## Computed band gap, density and volume per atom of selected crystals of three elements

Using the unnamed code at the r2SCAN+D4 level, we calculated the band gap, density and volume per atom of 9 crystals of three elements. The values are listed below. The mean atomic mass needs no calculation, since it follows from the formula alone.

| crystal | structure | band gap (eV) | density (g/cm³) | volume per atom (Å³) | mean atomic mass (u) |
|---|---|---|---|---|---|
| AlB2Sb3 | P-6m2 | 0.0 | 5.00 | 22.92 | 68.98 |
| MgCd5As4 | P-42m | 0.0 | 5.84 | 25.18 | 88.60 |
| AlIn3N4 | Cm | 0.8 | 6.31 | 14.06 | 53.43 |
| Al2AsP | R3m | 1.7 | 3.09 | 21.48 | 39.96 |
| AlInSe2 | Cm | 1.8 | 4.62 | 26.93 | 74.94 |
| H8SeC13 | P2/c | 2.5 | 1.71 | 10.75 | 11.05 |
| Mg6Se5S | P-62m | 3.3 | 4.00 | 19.84 | 47.73 |
| CsCN | Amm2 | 4.7 | 3.49 | 25.23 | 52.98 |
| H4NF | P6_3mc | 6.6 | 1.02 | 10.06 | 6.17 |

Of the crystals in the table, AlInSe2 has the largest volume per atom (26.93 Å³) and H4NF the smallest volume per atom (10.06 Å³). There is a general tendency for the mean atomic mass to rise with the volume per atom: a larger volume per atom mostly goes with a higher mean atomic mass. The trend does not hold everywhere. Compare Al2AsP and AlIn3N4, with a volume per atom of 21.48 Å³ and 14.06 Å³ respectively. Although Al2AsP has the larger volume per atom, its mean atomic mass of 39.96 u is lower than the 53.43 u found for AlIn3N4. A similar volume per atom does not imply a similar mean atomic mass. For MgCd5As4 and CsCN the volumes per atom are 25.18 Å³ and 25.23 Å³, whereas the mean atomic masses are 88.60 u and 52.98 u.